Crystals of space group Cmmm compared by mean nearest-neighbour distance, density and formation energy

For 12 crystals of space group Cmmm, the table gives mean nearest-neighbour distance, density and formation energy. The values come from PET-OMAD-S calculations that I run in UPET.

```
crystal  mean nearest-neighbour distance (Å)  density (g/cm³)  formation energy (eV/atom)
Sc7BN8                                  2.13              4.3                     −1.5844
Sc7AlN8                                 2.18              4.4                     −1.9706
Sc7GaN8                                 2.21              4.7                     −1.8417
Hf4CN3                                  2.25             13.8                     −1.7611
MoPbS4                                  2.43              5.2                     −0.1775
TiRe                                    2.62             13.2                     −0.3316
AgMo                                    2.62             10.8                      0.4702
AlMo                                    2.68              6.9                     −0.1242
TaAl4W                                  2.71              8.4                     −0.0401
Ta5Mo                                   2.77             16.1                     −0.0641
TaNb                                    2.84             12.9                      0.0019
ZrHf                                    3.06             10.3                      0.0895
```

As a rule, though not a strict one, a crystal with a higher formation energy also has a larger mean nearest-neighbour distance. Against this tendency, AgMo has a higher formation energy than Ta5Mo (0.4702 eV/atom against −0.0641 eV/atom) and yet a smaller mean nearest-neighbour distance (2.62 Å against 2.77 Å).

The series Sc7BN8 −1.5844 eV/atom, Sc7AlN8 −1.9706 eV/atom, Sc7GaN8 −1.8417 eV/atom changes one element down a group, yet the formation energy goes up at some steps and down at others. Of the crystals in the table, 4 contain nitrogen. Their mean formation energy is −1.7894 eV/atom, against −0.0220 eV/atom for the others.